The table below lists the maximum atomic spin moment and maximum gap near the Fermi level of 18 point defects in crystals that contain silicon, calculated with HSE06 in VASP 6.6.1. The structures used here come from an earlier relaxation with r2SCAN.

```
crystal     crystal structure                                     defect  max. spin moment of an atom (μB)  max. gap near the Fermi level (eV)
Ni2SiO4                spinel                 Se-doped, cell of 28 atoms                             1.738                                 2.5
SiN2                     Pa-3                  W-doped, cell of 48 atoms                             1.563                                 2.2
SiO2                   P3_221                                   8.33% Li                             0.709                                 4.7
Si3Ge3N8                  P-6               Ge vacancy, cell of 27 atoms                             0.625                                 1.8
SiC                  wurtzite                                   4.17% Au                             0.590                                 1.5
SiGe3Sn2N8                R3m               Ge vacancy, cell of 27 atoms                             0.551                                 0.2
ZrSiO4                     C2                                     25% Ga                             0.444                                 3.1
HfSiO4               I4_1/amd                                     25% Na                             0.438                                 4.4
Si5C3                   P-43m           C interstitial, cell of 33 atoms                             0.366                                 0.9
Si5GeN8                    Pm  N vacancy (site 2 of 8), cell of 27 atoms                             0.227                                 1.8
Si4GeSnC4                 I-4                 Ga-doped, cell of 40 atoms                             0.173                                 1.1
In2Si2O7                Fd-3m                 Zn-doped, cell of 44 atoms                             0.153                                 3.3
Sc2Si2O7                Fd-3m                 Cd-doped, cell of 44 atoms                             0.139                                 5.2
SiGe              zinc blende                 Zn-doped, cell of 54 atoms                             0.136                                 0.5
MgSiO3                    R-3                 In-doped, cell of 40 atoms                             0.101                                 6.3
Mg2SiSnO6                  R3                 Al-doped, cell of 70 atoms                             0.089                                 5.0
Ti5SiN8                   I-4                 Ga-doped, cell of 28 atoms                             0.070                                 2.1
Si                    diamond                                   1.85% Al                             0.028                                 0.9
```

The maximum gap near the Fermi level does not follow the maximum atomic spin moment in any clear way here. Of all the crystals listed, Se-doped Ni2SiO4 comes out with the largest maximum atomic spin moment (1.738 μB), while Si with 1.85% Al has the smallest (0.028 μB).